## Tabulated Poisson's ratio and elastic constant C13 of crystals that contain magnesium

Calculations with BEEF-vdW in VASP 6.6.1 provided the Poisson's ratio and elastic constant C13 of 6 crystals that contain magnesium, which are listed in the table below.

| crystal | structure | Poisson's ratio | C13 (GPa) |
|---|---|---|---|
| MgZn3C4N8 | R-3m | 0.35 | 63.1 |
| MgSn3C4N8 | R-3m | 0.33 | 49.3 |
| MgSnPbS3 | P3m1 | 0.28 | 40.3 |
| Mg2AlAgSe4 | I-42m | 0.34 | 39.6 |
| MgSnPbTe3 | P3m1 | 0.27 | 27.6 |
| Mg2Al2Te2S3 | P-3m1 | 0.25 | 4.8 |

With 0.35, the Poisson's ratio of MgZn3C4N8 is the highest in the table. That of Mg2Al2Te2S3, 0.25, is the lowest. Crystals with a higher Poisson's ratio tend to have a higher elastic constant C13 as well. The trend does not hold for Mg2AlAgSe4 and MgSn3C4N8. Although the Poisson's ratio of Mg2AlAgSe4 is higher, at 0.34 compared with 0.33, its elastic constant C13 is lower: 39.6 GPa against 49.3 GPa.